We look at 13 crystals of three elements. Their longitudinal speed of sound, formation energy and minimum optical phonon frequency were calculated with SevenNet-0. The code was SevenNet.

```
crystal    structure  longitudinal speed of sound (km/s)  formation energy (eV/atom)  min. optical phonon at Γ (cm⁻¹)
Ni2PdPt         C2/m                                4.74                        0.00                            96.08
Hf2Ta3C5        C2/m                                5.94                       -0.82                            76.59
NbNF          Pmn2_1                                6.01                       -1.66                            96.46
Sc3InO6           R3                                7.36                       -3.06                           151.44
Nb2SiS          Imm2                                5.37                       -0.74                           107.02
InCu3O2         Pmma                                3.83                       -0.52                            29.15
TaRhIr2       P4/mmm                                4.60                       -0.68                            48.32
Ta2SeC         P-6m2                                5.28                       -0.48                            75.10
Ge4Te3Se       Pm-3m                                4.29                       -0.12                          -116.52
Na2Hf3Cl8       R-3m                                3.59                       -1.51                           -99.03
W2MoN3          Imm2                                6.00                       -0.29                            64.35
Al2CuAg           Cm                                4.67                       -0.12                            89.93
HoPtBi      P4_2/mmc                                3.13                       -0.84                            53.74
```

Sc3InO6 has the highest longitudinal speed of sound, at 7.36 km/s. HoPtBi has the lowest, at 3.13 km/s. As a rule, a higher minimum optical phonon frequency comes with a higher longitudinal speed of sound. The rule is not strict. Ni2PdPt and W2MoN3 are one exception. The minimum optical phonon frequency of Ni2PdPt is higher (96.08 cm⁻¹ against 64.35 cm⁻¹). But its longitudinal speed of sound is lower (4.74 km/s against 6.00 km/s). A negative frequency in this table is not a real negative value. It stands for an imaginary frequency. So the structure, in this form, is not stable.